## Calculated minimum direct gap, effective hole mass and formation energy for crystals of space group P-3m1

This table covers 8 crystals of space group P-3m1. Their minimum direct gap, effective hole mass and formation energy were calculated in the unnamed code at the r2SCAN level.

```
crystal     minimum direct gap (eV)  hole mass (mₑ)  formation energy (eV/atom)
Cs2RbSn3I9                     0.45           0.041                     -1.1753
CaCu2S2                        1.62           0.480                     -1.1168
Ba3SeS2                        2.62           0.621                     -2.4250
ScAlAg2O4                      2.80           0.810                     -2.2792
Hf2GeO6                        2.80           1.027                     -2.7973
LaSc2BiO6                      2.61           1.595                     -3.0847
ScAl2InO6                      3.83           1.596                     -3.0587
LaLuAl2O6                      4.36           2.057                     -3.3947
```

Broadly, a higher formation energy goes with a smaller effective hole mass in this set. Despite a formation energy of -1.1168 eV/atom, higher than the -1.1753 eV/atom of Cs2RbSn3I9, CaCu2S2 has an effective hole mass of 0.480 mₑ, which is larger than the 0.041 mₑ of Cs2RbSn3I9.

In this set, the formation energy is highest for CaCu2S2 (-1.1168 eV/atom) and lowest for LaLuAl2O6 (-3.3947 eV/atom). Taken as a group, the 5 crystals that contain oxygen have a mean formation energy of -2.9229 eV/atom, while the others have one of -1.5724 eV/atom.